The table lists the mean nearest-neighbour distance, elastic constant C44 and formation energy of 6 crystals that contain lead, all calculated with HSE06 in the unnamed plane-wave code.

```
crystal	mean nearest-neighbour distance (Å)	C44 (GPa)	formation energy (eV/atom)
FeCo2Pb (Heusler)	2.66	63	0.1027
AuPb (NiAs type)	2.90	23	-0.0761
PtPb2 (fluorite)	2.92	13	-0.2718
CdPbSe2 (P4/mmm)	2.97	20	-0.5510
SrPbO3 (cubic perovskite)	2.28	58	-1.5883
CaPbO3 (R-3)	2.17	50	-1.7526
```

Of all entries, FeCo2Pb shows the highest elastic constant C44 and PtPb2 the lowest elastic constant C44. Crystals with a larger mean nearest-neighbour distance mostly have a lower elastic constant C44. The tendency does not hold for FeCo2Pb and CaPbO3. The mean nearest-neighbour distance of FeCo2Pb is larger (2.66 Å against 2.17 Å), but its elastic constant C44 is higher (63 GPa against 50 GPa).